# Crystals of two elements: bulk modulus, mean nearest-neighbour distance, estimated Vickers hardness and Poisson's ratio

For each of 9 crystals of two elements, bulk modulus, mean nearest-neighbour distance, estimated Vickers hardness and Poisson's ratio are given. These were obtained with PET-MAD-S 1.6, run in UPET.

```
crystal             bulk modulus (GPa)  mean nearest-neighbour distance (Å)  estimated Vickers hardness (GPa)  Poisson's ratio
BP (zinc blende)                 168.7                                 1.97                              23.5            0.147
SiC (P6_3mc)                     205.9                                 1.89                              26.0            0.172
GaAs (zinc blende)                62.8                                 2.46                               6.2            0.233
Si3C (P-4m2)                     126.4                                 2.05                              11.9            0.243
SiGe (Pmma)                       77.7                                 2.38                               7.2            0.244
Si7Sn (P-43m)                     78.7                                 2.40                               7.1            0.251
Si3Sn (C2/m)                      72.5                                 2.41                               6.5            0.252
SiSn (wurtzite)                   58.9                                 2.61                               4.5            0.284
InP (zinc blende)                 64.5                                 2.56                               4.5            0.299
```

The highest Poisson's ratio is found for InP (0.299), the lowest for BP (0.147). A higher Poisson's ratio mostly goes with a lower estimated Vickers hardness here. Against this trend, the estimated Vickers hardness of SiGe (7.2 GPa) is higher than that of GaAs (6.2 GPa), even though the Poisson's ratio of SiGe (0.244) is higher than that of GaAs (0.233).